**Calculated densities for a set of crystals of two elements**

Using SCAN within VASP 6.6.1, we calculated the densities of 11 crystals of two elements. The results are collected in the table. Unlike the other columns, the mean atomic mass is determined by the formula alone and not by the calculations.

```
crystal  structure  mean atomic mass (u)  density (g/cm³)
Hg3Sb         Pmmm                 180.9            11.71
Rb3Bi        Fm-3m                 116.3             4.28
TaC         P6_3mc                  96.5            11.65
InGe     CsCl type                  93.7             7.10
HfSi2     fluorite                  78.2             6.52
NbNi3         Pmmn                  67.2             9.38
SrS      rock salt                  59.8             3.62
ZnO       wurtzite                  40.7             5.73
TiSi        P4/nmm                  38.0             4.22
TiAl         P-3m1                  37.4             3.74
Li3As        Fm-3m                  23.9             2.84
```

- The highest density in the table, 11.71 g/cm³, belongs to Hg3Sb, and the lowest, 2.84 g/cm³, to Li3As.
- Crystals with a higher density tend to have a higher mean atomic mass.
- This tendency is not without exceptions. Although NbNi3 has the higher density (9.38 g/cm³ against 4.28 g/cm³ for Rb3Bi), its mean atomic mass of 67.2 u is lower than that of Rb3Bi, 116.3 u.
- Although the atoms of Rb3Bi are heavier, it is the less dense of the two because they occupy more space, with a volume per atom of 45.1 Å³ compared with 11.9 Å³ for NbNi3.
- With density values of 4.28 g/cm³ and 4.22 g/cm³, Rb3Bi and TiSi are nearly matched, yet their mean atomic mass is 116.3 u and 38.0 u, respectively.